This table holds longitudinal speed of sound, estimated Vickers hardness and elastic constant C13 for 10 crystals of four elements, each obtained from LDA calculations run in CP2K.

| crystal | structure | longitudinal speed of sound (km/s) | estimated Vickers hardness (GPa) | C13 (GPa) |
|---|---|---|---|---|
| In4SbAsP2 | P-42m | 4.240 | 4.2 | 47.6 |
| AlIn2Sb2P | I-4m2 | 4.314 | 4.4 | 43.1 |
| Al2InSbAs2 | P3m1 | 4.650 | 4.7 | 33.9 |
| Ga2InAs2P | I-4m2 | 4.908 | 6.1 | 53.8 |
| AlIn2AsP2 | I-4m2 | 5.126 | 5.3 | 56.4 |
| AlIn2AsP2 | P3m1 | 5.126 | 5.4 | 40.4 |
| AlGaSbP | P3m1 | 5.139 | 5.5 | 31.8 |
| AlGa2SbP2 | P3m1 | 5.472 | 6.3 | 36.4 |
| Al3SbAsP | P3m1 | 5.822 | 6.0 | 36.0 |
| Al2InAsP2 | I-4m2 | 5.922 | 6.2 | 59.2 |

Al2InAsP2 has the highest elastic constant C13 in the table, 59.2 GPa, and AlGaSbP the lowest, 31.8 GPa. In this set, elastic constant C13 shows no clear dependence on estimated Vickers hardness. Mean elastic constant C13: 38.1 GPa for the 6 entries that contain antimony, 52.5 GPa for the rest.